Here we look at 11 point defects in crystals that contain aluminium. Their change in volume per atom and distance to the site's neighbours were calculated with r2SCAN in VASP and are given in the table.

```
crystal,crystal structure,defect,change in volume (%),mean distance to neighbours (Å)
Al6GaN7,R3m,16.7% Si,-1.2,1.835
AlN,wurtzite,12.5% C,2.3,1.955
AlCuSeS,R3m,25% Pt,1.8,2.350
Al5GaAs6,Pmm2,"P-doped, cell of 24 atoms",-0.9,2.391
Al2Pt,antifluorite,"Co-doped, cell of 24 atoms",-1.8,2.428
Al2GaInSe6,Cm,16.7% Ge,0.6,2.512
AlGeP,P3m1,"Sn-doped, cell of 24 atoms",2.1,2.564
AlP,wurtzite,"Pb-doped, cell of 36 atoms",2.2,2.660
Al2In3As5,Imm2,"Sn-doped, cell of 30 atoms",1.0,2.679
InAlSb2,Cm,"Si-doped, cell of 36 atoms",-1.1,3.187
NaAlSi,P4/nmm,6.25% Mg,-0.9,3.268
```

The largest change in volume per atom belongs to AlN with 12.5% C (2.3 %). The smallest change in volume per atom belongs to Co-doped Al2Pt (-1.8 %). The change in volume per atom does not follow the distance to the site's neighbours in any obvious direction for this set. The distance to the site's neighbours is almost identical for AlCuSeS with 25% Pt and P-doped Al5GaAs6, 2.350 Å against 2.391 Å, yet their changes in volume per atom differ clearly, 1.8 % against -0.9 %.